**Elastic constant C11, mean nearest-neighbour distance and elastic constant C13 across a set of crystals of space group P3m1**

What follows is a table of 19 crystals of space group P3m1 together with their elastic constant C11, mean nearest-neighbour distance and elastic constant C13. The values are not measured but calculated, using PET-OMat-S as implemented in UPET 0.3.1. Of the quantities in the table, only the mean atomic mass is not a calculated result, being given by the formula of each crystal.

```
crystal       C11 (GPa)  mean nearest-neighbour distance (Å)  mean atomic mass (u)  C13 (GPa)
ZrHfRuN3          464.2                                2.202                    69      193.7
FeCoPt            281.6                                2.528                   103      131.2
Ni2Cu3Au4Sn3      115.3                                2.619                   121       81.0
Zr3HfAl2C2        242.8                                2.475                    66       59.8
TaNbMo            272.2                                2.783                   123      172.7
AlGa2InSb4         74.4                                2.721                    96       20.4
TaWMo2CN3         592.4                                2.170                    76      183.1
AlGa5SbAs5        104.8                                2.508                    73       25.3
KNaGe7             54.6                                2.823                    63       29.8
TaCoW             275.2                                2.629                   141      141.9
Ce2AsN             53.3                                2.465                    92       46.7
NiCuSn3            91.6                                2.695                    96       52.5
TiCrSiC3          302.9                                1.927                    27       99.3
Ti3V5C4           183.9                                2.180                    37      104.1
GaInAs2            88.2                                2.545                    84       21.8
Al6CoNi3          233.3                                2.432                    40       70.1
ZnCrSe2            71.4                                2.492                    69       42.0
Co7Pd2Sn3         217.6                                2.524                    82      103.6
CdCu3O4           132.6                                1.989                    46       99.8
```

The elastic constant C11 broadly follows the elastic constant C13, so that crystals whose elastic constant C13 is higher tend to have an elastic constant C11 that is higher too. Compare Ce2AsN and GaInAs2. Although the elastic constant C13 of Ce2AsN is higher (46.7 GPa against 21.8 GPa), its elastic constant C11 (53.3 GPa) is lower than the 88.2 GPa of GaInAs2. Averaged over the 3 crystals that contain tantalum, the elastic constant C13 comes to 165.9 GPa, compared with 73.8 GPa for the remainder.